**Table of defect formation energy and outward shift of the neighbours for point defects in crystals that contain lanthanum**

The table below lists defect formation energy and outward shift of the neighbours for 13 point defects in crystals that contain lanthanum. All values were calculated with r2SCAN in the unnamed plane-wave code.

```
crystal    crystal structure                                      defect  defect formation energy (eV)  mean outward shift of neighbours (Å)
LaY3O6                  P3m1   Y vacancy (site 2 of 3), cell of 29 atoms                        14.101                                  0.20
LaYAl2O6                 R32                Al vacancy, cell of 39 atoms                        12.840                                  0.14
LaSc2S4I              P4/mmm                Sc vacancy, cell of 31 atoms                         8.247                                  0.12
CaLa2S4                I-42d                Ca vacancy, cell of 27 atoms                         5.928                                  0.20
LaPt3Si                 P4mm                La vacancy, cell of 29 atoms                         4.524                                 -0.03
LaGa3Cu                 I4mm                La vacancy, cell of 24 atoms                         4.340                                 -0.04
LaInO                 P4/nmm         In-on-La antisite, cell of 24 atoms                         4.322                                 -0.05
Ca3La3Pb2               R-3m  Pb vacancy (site 2 of 2), cell of 31 atoms                         3.583                                  0.08
LaSb               rock salt                Sb vacancy, cell of 31 atoms                         3.568                                  0.07
LaMo6S8                  R-3                Mo vacancy, cell of 29 atoms                         2.645                                 -0.02
LaPd2Ge2              I4/mmm                Pd vacancy, cell of 24 atoms                         1.454                                 -0.05
CaLaSn              P6_3/mmc         Sn-on-Ca antisite, cell of 36 atoms                         0.281                                 -0.13
NaLaZr2O6               Imm2         La-on-Na antisite, cell of 40 atoms                        -0.225                                 -0.08
```

Crystals with a higher defect formation energy mostly have a larger outward shift of the neighbours as well. It is a tendency, not a strict rule. The La vacancy in LaPt3Si is one case that doesn't fit. Its defect formation energy of 4.524 eV is higher than the 3.583 eV of the Pb vacancy in Ca3La3Pb2. Its outward shift of the neighbours of -0.03 Å is smaller than the 0.08 Å of the Pb vacancy in Ca3La3Pb2.

The defects are neutral. Their energies are for atoms exchanged with the pure elements.